Computed volume per atom and longitudinal speed of sound of crystals of four elements

In SIESTA 5.4.2, we ran LDA calculations on 14 crystals of four elements. The table holds the resulting volume per atom and longitudinal speed of sound.

| crystal | structure | volume per atom (Å³) | longitudinal speed of sound (km/s) |
|---|---|---|---|
| InAgTeSe | I2_12_12_1 | 29.32 | 3.486 |
| In3CuP2Te2 | P-4m2 | 26.97 | 4.197 |
| MgZnPI | P3m1 | 26.45 | 3.497 |
| ZnCd3Te2S2 | Cmm2 | 26.38 | 3.885 |
| K2InAgCl6 | Fm-3m | 25.69 | 3.906 |
| MgCdGe2As4 | I-4 | 24.60 | 4.464 |
| MgCdHgS3 | P3m1 | 23.73 | 4.148 |
| Ba2ZrSnO6 | P4/mmm | 14.11 | 6.707 |
| BaSrTi2O6 | Fm-3m | 11.93 | 7.945 |
| Sr2TiIrO6 | P4/mmm | 11.65 | 6.960 |
| YSc2GaN4 | P4/mmm | 11.51 | 8.321 |
| MgZnSn2O6 | R3 | 11.20 | 6.531 |
| ZnGa4CdO8 | F-43m | 10.71 | 6.624 |
| Mg2ZnCdO4 | R-3m | 10.01 | 7.129 |

On the whole, the longitudinal speed of sound falls as the volume per atom rises: where the volume per atom is larger, the longitudinal speed of sound is mostly lower. BaSrTi2O6 and ZnGa4CdO8 go against this tendency. The volume per atom is 11.93 Å³ for BaSrTi2O6 and 10.71 Å³ for ZnGa4CdO8, so it is larger for BaSrTi2O6, but the longitudinal speed of sound of BaSrTi2O6 is higher: 7.945 km/s compared with 6.624 km/s. The highest longitudinal speed of sound in the table belongs to YSc2GaN4 and the lowest longitudinal speed of sound to InAgTeSe.

The volumes here come from LDA, which usually places them slightly below measured values. The densities are therefore slightly too high.